## Table of Debye temperature and mean nearest-neighbour distance for crystals that contain germanium

The following table contains the Debye temperature and mean nearest-neighbour distance of 7 crystals that contain germanium. These values were obtained by calculation with PET-MAD-S 1.6, run in UPET. Whether every one of these crystals could be synthesised was not addressed by the calculations. Some were known only as hypothetical structures.

| crystal | structure | elastic Debye temperature (K) | mean nearest-neighbour distance (Å) |
|---|---|---|---|
| BaGaGeF | P4/nmm | 217.4 | 2.64 |
| W2SiGeO8 | C2/m | 676.7 | 1.84 |
| Ge7Pb | Pmm2 | 257.5 | 2.50 |
| Si3Ge4Pb2C | R3m | 213.4 | 2.33 |
| Pd2SiGe | P2_1 | 205.7 | 2.49 |
| Hf3TaSiGe | Aem2 | 339.9 | 2.70 |
| Ga2GeTe | I-42d | 261.4 | 2.51 |

The largest mean nearest-neighbour distance in the table was that of Hf3TaSiGe (2.70 Å), and the smallest was that of W2SiGeO8 (1.84 Å). Within this table, the Debye temperature showed no consistent dependence on the mean nearest-neighbour distance.